## Crystals of space group Immm: band gaps

This table covers 12 crystals of space group Immm. The columns give band gaps, calculated with HSE06@PBE in GPAW. The crystal structures were relaxed beforehand with PBEsol, a different method. The column for mean atomic mass is not a result of the calculations. It is taken from the formula.

```
crystal    mean atomic mass (u)  band gap (eV)
Si3GeO8                      24           5.87
Hf2GeSnO8                    56           3.81
Na3BrCl2                     37           5.72
Zr2HfO6                      51           5.46
HfGe3O8                      44           3.38
LiC                           9           4.57
NaO                          19           3.95
Rb2PtSe2                    105           2.01
ZrSi2SnO8                    33           4.32
Ca2ZnF6                      29           7.56
Pb3Te2Se                    159           0.76
Ag5I2Cl3                     90           1.92
```

Sorted by mean atomic mass, the crystals show a mostly falling band gap. A crystal with a higher mean atomic mass usually has a smaller band gap. Na3BrCl2 does not follow this. Its mean atomic mass is higher than that of NaO, 37 u against 19 u. Yet its band gap is larger: 5.72 eV against 3.95 eV.

A further exception follows. Ca2ZnF6 has a higher mean atomic mass than LiC (29 u against 9 u). Its band gap is larger (7.56 eV against 4.57 eV). Ca2ZnF6 has the largest band gap in the table, 7.56 eV. The smallest band gap belongs to Pb3Te2Se, with 0.76 eV.